The values of band gap, volume per atom and maximum atomic spin moment in this table are calculated, not measured. They come from PBEsol runs in Quantum ESPRESSO for 10 crystals that contain fluorine.

| crystal | structure | band gap (eV) | volume per atom (Å³) | max. spin moment of an atom (μB) |
|---|---|---|---|---|
| ZrMnF6 | Fm-3m | 2.4 | 17.3 | 4.173 |
| K2MnF4 | I4/mmm | 1.2 | 16.2 | 4.126 |
| LiVMnF6 | P4_2nm | 0.0 | 11.5 | 4.056 |
| LiMnF3 | cubic perovskite | 0.9 | 13.7 | 4.030 |
| K2MnCuF6 | Fm-3m | 0.0 | 13.5 | 3.663 |
| Rb2MnAgF6 | Fm-3m | 0.0 | 15.8 | 3.334 |
| MnCrN2F2 | Cmm2 | 0.0 | 10.5 | 2.987 |
| RbVF3 | cubic perovskite | 1.5 | 14.1 | 2.159 |
| LiVF3 | R-3 | 1.9 | 10.1 | 1.876 |
| TiInF4 | P-43m | 0.0 | 22.0 | 0.641 |

K2MnF4 and LiVMnF6 match closely in maximum atomic spin moment (4.126 μB, 4.056 μB). Their band gap values of 1.2 eV and 0.0 eV do not. The maximum atomic spin moment and the band gap show no clear relation in this table.